## Computed maximum zone-centre phonon frequency without LO shift, elastic constant C33 and Debye temperature of selected crystals that contain nitrogen

The following values of the maximum zone-centre phonon frequency without LO shift, elastic constant C33 and Debye temperature refer to 17 crystals that contain nitrogen and were obtained from MACE-MPA-0 calculations performed with MACE.

| crystal | structure | max. phonon at Γ, no LO shift (cm⁻¹) | C33 (GPa) | elastic Debye temperature (K) |
|---|---|---|---|---|
| NbCrMo2N4 | P-3m1 | 582.17 | 725.37 | 707 |
| HfNbN2 | P4/mmm | 449.14 | 546.08 | 436 |
| TiVCN | P3m1 | 657.53 | 492.85 | 805 |
| HfCr2WN4 | P3m1 | 535.65 | 474.43 | 488 |
| TaNb4N5 | I4/mmm | 555.48 | 461.73 | 439 |
| Cr3Fe3Ni2N2 | P-4m2 | 622.49 | 417.87 | 578 |
| Sc2GaN3 | P-3m1 | 619.75 | 406.45 | 706 |
| HfTi2Ta2N5 | R3m | 533.83 | 381.03 | 442 |
| Sc3AlInN5 | R3m | 647.42 | 377.51 | 711 |
| YSc2In2N5 | R3m | 563.05 | 339.80 | 582 |
| Nb2VCN2 | I4/mmm | 750.80 | 333.51 | 555 |
| GaIn4N5 | R-3m | 507.80 | 330.75 | 474 |
| Pt2NCl | P-4m2 | 480.96 | 232.61 | 166 |
| Mn2N | P-31m | 477.40 | 202.59 | 524 |
| Al5P4N | R3m | 667.29 | 200.07 | 509 |
| Sc2AlGaN4 | I-4 | 612.16 | 178.85 | 503 |
| ZrMoSiN | R3m | 355.95 | 80.58 | 319 |

At the upper end of the maximum zone-centre phonon frequency without LO shift values stands Nb2VCN2, with 750.80 cm⁻¹. At the lower end stands ZrMoSiN, with 355.95 cm⁻¹. Crystals with a higher maximum zone-centre phonon frequency without LO shift tend, on the whole, to have a higher Debye temperature as well. Al5P4N and NbCrMo2N4 illustrate that the relation is not strict: Al5P4N has the higher maximum zone-centre phonon frequency without LO shift of the two (667.29 cm⁻¹ against 582.17 cm⁻¹), yet the lower Debye temperature (509 K against 707 K).